In a series of MACE calculations with MACE-MPA-0, the mean nearest-neighbour distance, minimum optical phonon frequency and maximum zone-centre phonon frequency without LO shift were determined for 9 crystals of space group P3m1, and the table summarizes the outcome. The mean atomic mass listed for each crystal follows from its formula alone and does not come from the calculations.

```
crystal     mean nearest-neighbour distance (Å)  min. optical phonon at Γ (cm⁻¹)  max. phonon at Γ, no LO shift (cm⁻¹)  mean atomic mass (u)
CaTiTeO2                                  2.219                           106.48                                517.22                  49.5
SrCeO3                                    2.311                           101.68                                492.34                  55.1
CuAgIrRu                                  2.660                            49.41                                196.06                 116.2
TiGa2Ag                                   2.808                            47.20                                218.04                  73.8
MgSnPbSe3                                 2.926                            46.69                                236.71                  97.9
Si6Ge5Sn                                  2.415                            43.01                                409.99                  54.2
AlGa3SbN3                                 2.059                            38.93                                641.11                  50.0
La2Y2Sc2O9                                2.253                            36.61                                606.59                  46.0
ZrHfTiO6                                  2.128                           −90.11                                631.71                  46.0
```

Crystals with a higher maximum zone-centre phonon frequency without LO shift tend to have a smaller mean nearest-neighbour distance, although the trend is not strict. An exception to the trend appears when MgSnPbSe3 is compared with CuAgIrRu. The maximum zone-centre phonon frequency without LO shift of MgSnPbSe3, 236.71 cm⁻¹, is higher than that of CuAgIrRu, 196.06 cm⁻¹, and still its mean nearest-neighbour distance is larger, 2.926 Å against 2.660 Å.

The phonon frequencies are listed in the table below, and any negative value in it is to be read as an imaginary frequency. An imaginary frequency indicates that the structure, as computed, is not stable in this form.